## Computed change in volume per atom and distance to the site's neighbours, point defects in crystals that contain germanium

The table below lists the change in volume per atom and distance to the site's neighbours of 17 point defects in crystals that contain germanium, which I calculated with PBE in GPAW.

```
crystal	crystal structure	defect	change in volume (%)	mean distance to neighbours (Å)
SiGe3O8	P2/m	12.5% F	7.943	2.2446
Si3Ge5C2	Cm	20% Sb	4.761	2.6561
GeSn	P3m1	Bi-doped, cell of 24 atoms	3.147	2.8490
SiGe	P-6m2	Mg-doped, cell of 32 atoms	1.711	2.5853
Ti2Si3Ge	C2	16.7% As	1.442	2.7521
SiGe5N8	R-3m	O-doped, cell of 28 atoms	1.422	2.0476
Si5Ge3C2	R3m	In-doped, cell of 30 atoms	1.324	2.4946
Si5Ge3	Cmm2	10% Ga	1.274	2.4351
GePb3TeSe3	Cm	16.7% Cl	0.606	3.2035
Si3Ge5	P3m1	As-doped, cell of 32 atoms	0.538	2.5052
Si2GeC	R3m	3.85% Al, +0.5% biaxial strain in the (0001) plane	0.264	2.1876
SiGe5	P6_3mc	P-doped, cell of 36 atoms	0.230	2.4638
Si4Ge7Sn	Cm	25% P	0.127	2.4339
Si7GeC8	P3m1	14.3% P	-0.611	1.8625
CaBe2Ge2	P4/nmm	25% Ga	-0.708	2.4343
Ge2TeS	Pm	12.5% Sb	-1.899	2.9231
BaSrZn2Ge2	P-6m2	Y-doped, cell of 24 atoms	-3.704	3.4133
```

Set side by side, the distances to the site's neighbours and changes in volume per atom of these crystals show no clear pattern. Of all entries, Y-doped BaSrZn2Ge2 comes out with the largest distance to the site's neighbours (3.4133 Å). The smallest distance to the site's neighbours is that of Si7GeC8 with 14.3% P, at 1.8625 Å. I split the table: the 12 crystals that contain silicon average 2.3890 Å in distance to the site's neighbours, the remaining ones 2.9646 Å.